### Calculated change in volume per atom and distance to the site's neighbours of point defects in crystals that contain mercury

The table lists 11 point defects in crystals that contain mercury with their change in volume per atom and distance to the site's neighbours. We calculate all values with PET-OMat-S in UPET 0.3.1.

```
crystal      crystal structure                      defect  change in volume (%)  mean distance to neighbours (Å)
Cd3Hg3Se4S2               P3m1                      25% Sb                   2.3                            2.847
ZnHgSn2Sb4                 I-4                      20% Tl                   0.9                            2.939
Ti2HgSn                   Pmmm                    12.5% Bi                   0.9                            3.043
MgZn2HgSe4                Pmm2  Cl-doped, cell of 32 atoms                   0.9                            2.842
MgHgS2                     R3m   P-doped, cell of 28 atoms                   0.6                            2.483
Cd4HgTe5                   R3m  Mg-doped, cell of 30 atoms                  -0.4                            2.830
HgTe               zinc blende                     3.7% As                  -0.9                            2.625
ZnCd2HgSe4                  Cm  Al-doped, cell of 32 atoms                  -1.2                            2.463
MgCd2Hg2Te5              I-4m2  Se-doped, cell of 30 atoms                  -1.2                            2.750
Hg3Te2S                   P3m1   V-doped, cell of 24 atoms                  -1.6                            2.648
CdHg5SeS5                 P3m1   N-doped, cell of 36 atoms                  -2.1                            2.236
```

The table shows a trend. The change in volume per atom is usually larger in crystals whose distance to the site's neighbours is larger. An exception is Se-doped MgCd2Hg2Te5 against P-doped MgHgS2: Se-doped MgCd2Hg2Te5 has the larger distance to the site's neighbours of the two (2.750 Å against 2.483 Å), yet its change in volume per atom of -1.2 % is smaller than that of P-doped MgHgS2 (0.6 %). Ti2HgSn with 12.5% Bi and Cd3Hg3Se4S2 with 25% Sb give one more counterexample. Here Ti2HgSn with 12.5% Bi has the larger distance to the site's neighbours: 3.043 Å versus 2.847 Å. But the change in volume per atom of Ti2HgSn with 12.5% Bi is 0.9 %, and that value is smaller than the 2.3 % of Cd3Hg3Se4S2 with 25% Sb. The distance to the site's neighbours of Cd3Hg3Se4S2 with 25% Sb is 2.847 Å. The distance to the site's neighbours of Mg-doped Cd4HgTe5 is 2.830 Å, nearly the same. Yet the change in volume per atom is 2.3 % for Cd3Hg3Se4S2 with 25% Sb and -0.4 % for Mg-doped Cd4HgTe5. Group the crystals. Those that contain sulfur (4 of them) average 2.554 Å in distance to the site's neighbours. The remaining ones average 2.785 Å. The distance to the site's neighbours of Ti2HgSn with 12.5% Bi is 3.043 Å. This is the largest value here. The smallest value belongs to N-doped CdHg5SeS5, at 2.236 Å.